# Computed bulk moduli of selected crystals that contain copper

For 16 crystals that contain copper, the bulk moduli were calculated in the unnamed plane-wave code with r2SCAN. The results are tabulated here. The column of mean atomic mass comes from the chemical formula alone.

| crystal | mean atomic mass (u) | bulk modulus (GPa) |
|---|---|---|
| Al2Cu (P4/mmm) | 39 | 102 |
| MgCu2 (Fd-3m) | 50 | 104 |
| ScCu (CsCl type) | 54 | 96 |
| Cu3Al (Pm-3m) | 54 | 151 |
| TiCu (P4/nmm) | 56 | 144 |
| CuInS2 (chalcopyrite) | 61 | 74 |
| CuZn (Pm-3m) | 64 | 135 |
| Zn8Cu5 (I-43m) | 65 | 125 |
| Cu3Ge (P-6m2) | 66 | 127 |
| TaCuN2 (R-3m) | 68 | 218 |
| CuSe (P6_3/mmc) | 71 | 73 |
| YCu (CsCl type) | 76 | 75 |
| Cu3Sn (Fm-3m) | 77 | 126 |
| ZrCu (Pm-3m) | 77 | 126 |
| CuPd (CsCl type) | 85 | 173 |
| LaCu2 (AlB2 type) | 89 | 70 |

No clear relation between the mean atomic mass and the bulk modulus is seen in this table. For TaCuN2 the bulk modulus is 218 GPa, the highest bulk modulus listed. For LaCu2 it is 70 GPa, the lowest bulk modulus listed.